# Crystals of space group P3m1: calculated transverse speed of sound, Poisson's ratio, volume per atom and formation energy

For 6 crystals of space group P3m1, the transverse speed of sound, Poisson's ratio, volume per atom and formation energy given below were calculated with PBEsol using ABINIT 10.8.3.

| crystal | transverse speed of sound (km/s) | Poisson's ratio | volume per atom (Å³) | formation energy (eV/atom) |
|---|---|---|---|---|
| Al3P2N | 4.306 | 0.298 | 16.818 | -0.5907 |
| AlGaInN3 | 3.806 | 0.290 | 12.395 | -0.6324 |
| GaInBP3 | 3.270 | 0.279 | 18.797 | -0.0230 |
| YGaN2 | 2.653 | 0.368 | 14.633 | -0.9414 |
| MgZnSe2 | 2.122 | 0.343 | 24.227 | -0.9223 |
| Zn2HgTeS2 | 1.912 | 0.343 | 24.140 | -0.4148 |

- YGaN2 has the highest Poisson's ratio in the table, 0.368, and GaInBP3 the lowest, 0.279.
- Crystals with a higher formation energy mostly have a lower Poisson's ratio.
- For Zn2HgTeS2 and AlGaInN3, the formation energy is -0.4148 eV/atom and -0.6324 eV/atom, and the Poisson's ratio is 0.343 and 0.290. Here the crystal with the higher formation energy has the higher Poisson's ratio, against the tendency.

Calculations of this kind do not show whether all of these crystals can be made. Some of them exist only on paper.